Here are the formation energy and density I calculated for 7 crystals that contain oxygen, using SevenNet-0 as implemented in SevenNet 0.13.0. The mean atomic mass follows from the formula of each crystal and is not one of the calculated results.

\begin{tabular}{lrrrr}
\hline
crystal & structure & formation energy (eV/atom) & mean atomic mass (u) & density (g/cm³) \\
\hline
HfTiO4 & R-3m & -3.176 & 48.4 & 7.93 \\
NbO2F & Amm2 & -2.664 & 36.0 & 3.77 \\
Mg2HfSnO6 & R3 & -2.663 & 44.2 & 6.30 \\
LiAlO2 & R3m & -2.660 & 16.5 & 3.01 \\
ZrNbSn2O6 & P4/mmm & -2.085 & 51.8 & 5.99 \\
Mg3As2O8 & P2\_1/c & -2.060 & 27.0 & 3.23 \\
Na3BiO4 & P2/c & -1.414 & 42.7 & 5.20 \\
\hline
\end{tabular}

The mean atomic mass follows the density fairly well, in the sense that crystals whose density is higher mostly have a higher mean atomic mass too. An example that does not follow the pattern is HfTiO4, whose density of 7.93 g/cm³ exceeds the 5.99 g/cm³ of ZrNbSn2O6, while the mean atomic mass of HfTiO4 (48.4 u) is lower than that of ZrNbSn2O6 (51.8 u).

The lower density of ZrNbSn2O6 compared with HfTiO4, despite its heavier atoms, comes down to volume. Each atom takes up 14.3 Å³, against 10.1 Å³ for HfTiO4, and since density is mean atomic mass over volume per atom, that is the whole explanation. The density ranges from 3.01 g/cm³ for LiAlO2 up to 7.93 g/cm³ for HfTiO4.